**Density and mean nearest-neighbour distance in a set of crystals of four elements**

To get a feel for how such data can be read, we start from a table of 13 crystals of four elements. Their density and mean nearest-neighbour distance were calculated with PET-MAD-S 1.6 in UPET. The mean atomic mass is listed only for comparison, since it can be found from the formula without any calculation.

```
crystal      structure  mean atomic mass (u)  density (g/cm³)  mean nearest-neighbour distance (Å)
CaLi4B2O6         Pnnm                    14            2.403                                1.626
Mg2ZnSeS2           Cm                    43            3.135                                2.402
CsLiMoO4         F-43m                    43            3.370                                2.025
NaIO2F2           Cmcm                    37            3.929                                1.966
Al5Ga3As4N4         Cm                    44            4.363                                1.968
Al2GaSbAs2       I-4m2                    66            4.375                                2.509
Sc2GeSnTe5          Cm                   102            5.520                                2.869
GaIn2As2N        I-4m2                    77            5.886                                2.343
ZnCdCuTe3         Imm2                   104            5.895                                2.630
Ge4Sn3Te6Se         Cm                   107            5.987                                2.856
Zr3TaSi2Ge2         Pm                    82            7.786                                2.605
TiGaNiRu          P4mm                    69            8.597                                2.573
CoNiCuMo         I-4m2                    69            9.769                                2.532
```

If we sort the table by density, CoNiCuMo comes out on top with 9.769 g/cm³, and CaLi4B2O6 sits at the bottom with 2.403 g/cm³. There is a clear trend between the density and the mean atomic mass. On the whole, the crystals with a higher density also show a higher mean atomic mass. The comparison of CoNiCuMo with ZnCdCuTe3 goes against the trend. Although CoNiCuMo has the higher density of the two, 9.769 g/cm³ rather than 5.895 g/cm³, its mean atomic mass is lower: 69 u against 104 u. The heavier atoms of ZnCdCuTe3 would, on their own, make it denser than CoNiCuMo. They are, however, spread over more space, 29.3 Å³ per atom compared with 11.8 Å³, and since density is mean atomic mass over volume per atom, this is why ZnCdCuTe3 ends up the less dense crystal. It can also help to split the table into groups. The 3 crystals that contain oxygen have a mean density of 3.234 g/cm³, while the rest have a mean of 6.131 g/cm³.